**Table of calculated density, minimum direct gap and minimum optical phonon frequency: crystals that contain oxygen**

The table below lists the density, minimum direct gap and minimum optical phonon frequency of 10 crystals that contain oxygen. All values were calculated with HSE06 in the unnamed plane-wave code.

```
crystal    structure  density (g/cm³)  minimum direct gap (eV)  min. optical phonon at Γ (cm⁻¹)
Bi2SO2          Pnnm             8.95                    2.103                             17.1
LuScV2O8       I-4m2             5.08                    4.399                            109.0
SiGeSn2O8      I-4m2             5.90                    3.673                            110.6
Y2TaN3O         Immm             7.34                    1.212                           −237.1
GeO2          rutile             6.25                    3.821                            173.0
PbTiO3          P4mm             7.41                    3.960                             99.5
Bi4TeSO4        Cmmm             9.31                    1.825                            −59.6
Ba2GeO4       I4/mmm             6.61                    4.623                            102.4
TiZn2PbO6         R3             7.17                    3.492                            101.7
NbO2          I4_1/a             5.95                    1.605                             75.7
```

At the upper end of the density values is Bi4TeSO4, with 9.31 g/cm³. At the lower end is LuScV2O8, with 5.08 g/cm³. The density and the minimum optical phonon frequency mostly move in opposite directions. A crystal with a higher density usually has a lower minimum optical phonon frequency. One exception: Bi2SO2 has a higher density than Y2TaN3O (8.95 g/cm³ against 7.34 g/cm³), while the minimum optical phonon frequency of Bi2SO2 is higher (17.1 cm⁻¹ against −237.1 cm⁻¹). The same departure from the tendency is seen for GeO2 relative to LuScV2O8. GeO2 has a higher density, 6.25 g/cm³ as opposed to 5.08 g/cm³. Its minimum optical phonon frequency is nevertheless higher, at 173.0 cm⁻¹ compared with 109.0 cm⁻¹ for LuScV2O8. A negative entry among the phonon frequencies should be read as an imaginary frequency. It indicates that the structure is not stable in this form.